We look at the mean nearest-neighbour distance and minimum direct gap of 6 crystals that contain lanthanum. The numbers are calculated, not measured. The method is LDA, and the program is the unnamed code.

```json
[
  {"crystal": "La2I3Cl3", "structure": "Amm2", "mean nearest-neighbour distance (Å)": 2.99, "minimum direct gap (eV)": 1.73},
  {"crystal": "La2I3Br3", "structure": "Amm2", "mean nearest-neighbour distance (Å)": 3.07, "minimum direct gap (eV)": 1.74},
  {"crystal": "La2I3F3", "structure": "Amm2", "mean nearest-neighbour distance (Å)": 2.65, "minimum direct gap (eV)": 1.90},
  {"crystal": "NaLaZr2O6", "structure": "Amm2", "mean nearest-neighbour distance (Å)": 2.11, "minimum direct gap (eV)": 3.57},
  {"crystal": "LaLuAl2O6", "structure": "I-42m", "mean nearest-neighbour distance (Å)": 1.97, "minimum direct gap (eV)": 3.78},
  {"crystal": "LaYO3", "structure": "C2/m", "mean nearest-neighbour distance (Å)": 2.26, "minimum direct gap (eV)": 3.92}
]
```

Look at the minimum direct gap and the mean nearest-neighbour distance side by side. Where the minimum direct gap is larger, the mean nearest-neighbour distance is mostly smaller. Compare La2I3Br3 with La2I3Cl3. The minimum direct gap of La2I3Br3 is larger, 1.74 eV against 1.73 eV. But the mean nearest-neighbour distance of La2I3Br3 is larger, 3.07 Å against 2.99 Å. Among the crystals that contain oxygen, 3 in all, the mean minimum direct gap is 3.76 eV. Among the remaining ones it is 1.79 eV.